### Calculated band gap and formation energy for crystals that contain rubidium

We calculated band gap and formation energy for 15 crystals that contain rubidium with PBEsol, running VASP 6.6.1. The values follow.

```json
[
  {"crystal": "Rb2LiSbI6", "structure": "Fm-3m", "band gap (eV)": 1.636, "formation energy (eV/atom)": -1.14},
  {"crystal": "Rb2GeSnIBr5", "structure": "Pmmm", "band gap (eV)": 0.000, "formation energy (eV/atom)": -1.20},
  {"crystal": "Rb2SnI6", "structure": "Fm-3m", "band gap (eV)": 0.000, "formation energy (eV/atom)": -1.07},
  {"crystal": "RbMn2AsSe", "structure": "I-4m2", "band gap (eV)": 0.000, "formation energy (eV/atom)": -0.02},
  {"crystal": "RbTiSeO", "structure": "Pmm2", "band gap (eV)": 0.000, "formation energy (eV/atom)": -1.56},
  {"crystal": "Rb4I3Cl", "structure": "Pm-3m", "band gap (eV)": 3.942, "formation energy (eV/atom)": -1.70},
  {"crystal": "CsRbAgBiBr6", "structure": "P4mm", "band gap (eV)": 0.000, "formation energy (eV/atom)": -1.18},
  {"crystal": "RbNaTa2O6", "structure": "Amm2", "band gap (eV)": 2.113, "formation energy (eV/atom)": -2.70},
  {"crystal": "RbKTc2O8", "structure": "I-4", "band gap (eV)": 3.503, "formation energy (eV/atom)": -1.81},
  {"crystal": "RbCaSb", "structure": "P4/nmm", "band gap (eV)": 1.589, "formation energy (eV/atom)": -0.81},
  {"crystal": "CsRbNaScF6", "structure": "P4_2/mmc", "band gap (eV)": 7.027, "formation energy (eV/atom)": -3.34},
  {"crystal": "RbCaCO3F", "structure": "P-6m2", "band gap (eV)": 4.391, "formation energy (eV/atom)": -2.49},
  {"crystal": "CsRbAu2Te2", "structure": "Pmm2", "band gap (eV)": 0.923, "formation energy (eV/atom)": -0.63},
  {"crystal": "CsRbAgSbI6", "structure": "P4mm", "band gap (eV)": 0.000, "formation energy (eV/atom)": -0.94},
  {"crystal": "Rb3W", "structure": "Fm-3m", "band gap (eV)": 0.000, "formation energy (eV/atom)": 2.08}
]
```

Rb3W has the highest formation energy in the table, 2.08 eV/atom. The lowest belongs to CsRbNaScF6, with -3.34 eV/atom. Band gap and formation energy tend to move in opposite directions in this table.

RbCaSb and Rb2GeSnIBr5 go against this tendency. The band gap of RbCaSb is 1.589 eV and that of Rb2GeSnIBr5 is 0.000 eV, but the formation energy of RbCaSb, -0.81 eV/atom, is higher than that of Rb2GeSnIBr5, -1.20 eV/atom. Averaged over the 4 crystals that contain oxygen, the formation energy is -2.14 eV/atom, against -0.90 eV/atom for the rest.

These calculations do not show whether all of these crystals can be made, and some exist only on paper.